Computed densities of states near the Fermi level of crystals that contain nitrogen

Below are the densities of states near the Fermi level of 6 crystals that contain nitrogen. These were computed, not measured. We used r2SCAN as run in GPAW 26.7.0. A prior relaxation with r2SCAN+rVV10 supplied the crystal structures. No calculation was needed for the mean atomic mass. The formula fixed it.

| crystal | mean atomic mass (u) | DOS within 0.2 eV of the Fermi level (states/eV per atom) |
|---|---|---|
| AlBAsN | 31.68 | 0.098 |
| AlBPN | 20.69 | 0.130 |
| GaBPN | 31.38 | 0.140 |
| InBPN | 42.65 | 0.184 |
| GaBAsN | 42.37 | 0.201 |
| GaBSbN | 54.08 | 0.303 |

The density of states near the Fermi level ranged from 0.098 states/eV per atom for AlBAsN to 0.303 states/eV per atom for GaBSbN. A higher mean atomic mass generally went with a higher density of states near the Fermi level. This was a tendency, not a strict rule.

AlBAsN went against this. Its mean atomic mass was higher than that of AlBPN (31.68 u against 20.69 u). Yet its density of states near the Fermi level was lower: 0.098 states/eV per atom against 0.130 states/eV per atom. Among the crystals that contain gallium, 3 in all, the density of states near the Fermi level averaged 0.215 states/eV per atom. The remaining crystals averaged 0.137 states/eV per atom. Down one group of the periodic table, the density of states near the Fermi level went up step by step: AlBPN 0.130 states/eV per atom, GaBPN 0.140 states/eV per atom, InBPN 0.184 states/eV per atom.